**Calculated ionisation energy and band gap of films that contain silicon**

The table lists the ionisation energy and band gap of 9 films that contain silicon, all calculated with optB88-vdW in SIESTA. All crystals were taken in structures that had already been relaxed with PBE.

| crystal | crystal structure | film | ionisation energy (eV) | band gap (eV) |
|---|---|---|---|---|
| SiGe5(010) | Imm2 | 12.1 Å, H-capped | 4.6 | 0.679 |
| Si5Ge(11-20) | P3m1 | 3.9 Å, H-capped | 5.3 | 2.220 |
| SiO2(110) | I-4 | 18.8 Å | 8.3 | 3.887 |
| MgSiN2(010) | Pna2_1 | 16.2 Å | 5.6 | 3.107 |
| SiC(110) | zinc blende | 7.7 Å, H-capped | 5.4 | 2.240 |
| ZnSiN2(11-20) | R3m | 7.6 Å | 5.7 | 1.282 |
| Si2CN4(100) | Aea2 | 8.3 Å | 6.7 | 3.571 |
| SiGeO4(100) | Cmmm | 6.1 Å | 8.3 | 2.882 |
| ZrSiC2(11-20) | P6_3mc | 6.6 Å | 3.4 | 0.704 |

Of the crystals in the table, SiO2(110) had the largest band gap, at 3.887 eV, and SiGe5(010) the smallest, at 0.679 eV. The ionisation energy tended to follow the band gap. Crystals whose band gap was larger generally showed a higher ionisation energy. SiC(110) and ZnSiN2(11-20) went against this. With a band gap of 2.240 eV, SiC(110) exceeded ZnSiN2(11-20), at 1.282 eV, yet the ionisation energy of SiC(110) was 5.4 eV and thus lower than the 5.7 eV of ZnSiN2(11-20).